Values of elastic constant C33, maximum zone-centre phonon frequency without LO shift and formation energy in crystals that contain lanthanum

Calculated elastic constant C33, maximum zone-centre phonon frequency without LO shift and formation energy (method MACE-MPA-0+D3(BJ), code MACE) are tabulated for 7 crystals that contain lanthanum.

| crystal | structure | C33 (GPa) | max. phonon at Γ, no LO shift (cm⁻¹) | formation energy (eV/atom) |
|---|---|---|---|---|
| LaScAl2O6 | P4/mmm | 378.34 | 880 | −3.34 |
| LaYAl2O6 | P4/mmm | 353.65 | 765 | −3.52 |
| LaScIn2O6 | P-3m1 | 189.05 | 609 | −2.64 |
| LaLuSc2O6 | R3 | 174.21 | 639 | −3.78 |
| La2LuYO6 | P3m1 | 156.71 | 578 | −3.70 |
| La5LuO9 | P3m1 | 135.57 | 526 | −3.68 |
| La2GeBr2 | R-3m | 25.20 | 183 | −1.68 |

The elastic constant C33 ranges from 25.20 GPa for La2GeBr2 to 378.34 GPa for LaScAl2O6. Crystals with a higher elastic constant C33 tend to have a higher maximum zone-centre phonon frequency without LO shift as well. The trend does not hold for LaScIn2O6 compared with LaLuSc2O6. With an elastic constant C33 of 189.05 GPa against 174.21 GPa, LaScIn2O6 still has the lower maximum zone-centre phonon frequency without LO shift, 609 cm⁻¹ against 639 cm⁻¹.